Band gap and effective hole mass for a set of crystals that contain sulfur

Here we consider 6 crystals that contain sulfur and report their band gap and effective hole mass, which were calculated at the TASK level with VASP. The structures used here had previously been relaxed with HSE06+D3. The mean atomic mass listed in the table follows from the formula alone and was not computed.

| crystal | structure | band gap (eV) | mean atomic mass (u) | hole mass (mₑ) |
|---|---|---|---|---|
| La2Te2S | R-3m | 2.025 | 113 | 1.3 |
| HfS3 | P2_1/m | 1.908 | 69 | 1.0 |
| HfS2 | CdI2 type | 2.038 | 81 | 0.9 |
| MoS2 | R3m | 1.278 | 53 | 0.7 |
| CSO | R3m | 6.069 | 20 | 5.1 |
| H4CSN2 | Pmc2_1 | 4.519 | 10 | 1.9 |

In most cases, a crystal with a larger effective hole mass than another also has a larger band gap. Among the departures from this tendency is La2Te2S. Its effective hole mass of 1.3 mₑ exceeds the 0.9 mₑ of HfS2, whereas its band gap (2.025 eV) is smaller than the 2.038 eV found for HfS2.